**Density of states near the Fermi level and maximum shift of a host atom for point defects in crystals that contain sulfur**

Listed are 7 point defects in crystals that contain sulfur with their density of states near the Fermi level and maximum shift of a host atom, all computed at the PBEsol level in VASP.

| crystal | crystal structure | defect | DOS within 0.4 eV of the Fermi level (states/eV per atom) | max. shift of a host atom (Å) |
|---|---|---|---|---|
| Al3S4 | Fd-3m | S vacancy, cell of 55 atoms | 0.196 | 1.589 |
| Cd2SeS | R-3m | Se vacancy, cell of 27 atoms | 0.118 | 0.156 |
| TaSnS2 | P6_3/mmc | S vacancy, cell of 31 atoms | 0.334 | 0.093 |
| HfMoPb2S4 | P-6m2 | Hf vacancy, cell of 31 atoms | 0.390 | 0.178 |
| Al2CuS4 | – | Cu vacancy, sheet, cell of 27 atoms | 0.221 | 2.464 |
| TaBiSN2 | P-6m2 | N vacancy (4-fold site), cell of 29 atoms | 0.241 | 0.234 |
| PdS | NiAs type | S vacancy, +2% biaxial strain in the (0001) plane, cell of 35 atoms | 0.579 | 0.354 |

The maximum shift of a host atom ranges from 0.093 Å for the S vacancy in TaSnS2 to 2.464 Å for the Cu vacancy in Al2CuS4. The maximum shift of a host atom and the density of states near the Fermi level show no clear relation in this table.